**Calculated density of states near the Fermi level and Fermi velocity across elemental crystals**

For 7 elemental crystals, the table reports density of states near the Fermi level and Fermi velocity. All entries come from PW91 calculations run in FLEUR. Geometries come from an earlier relaxation with PBEsol.

```
crystal,DOS within 0.2 eV of the Fermi level (states/eV per atom),mean Fermi velocity (×10⁵ m/s)
Si (I4_1/amd),0.352,12.6
Ti (fcc),1.638,3.6
Bi (bcc),0.644,13.7
Ga (Cmce),0.205,7.6
Ta (P6/mmm),1.054,4.5
Ru (fcc),1.061,7.0
Co (bcc),1.426,3.3
```

- Sorting by density of states near the Fermi level shows a tendency: the higher the density of states near the Fermi level, the lower the Fermi velocity, with some departures.
- For Bi (density of states near the Fermi level 0.644 states/eV per atom, Fermi velocity 13.7 ×10⁵ m/s) and Ga (density of states near the Fermi level 0.205 states/eV per atom, Fermi velocity 7.6 ×10⁵ m/s), the tendency fails: the higher density of states near the Fermi level belongs to Bi, yet its Fermi velocity is higher.
- Ti has the highest density of states near the Fermi level in the table, at 1.638 states/eV per atom, and Ga the lowest, at 0.205 states/eV per atom.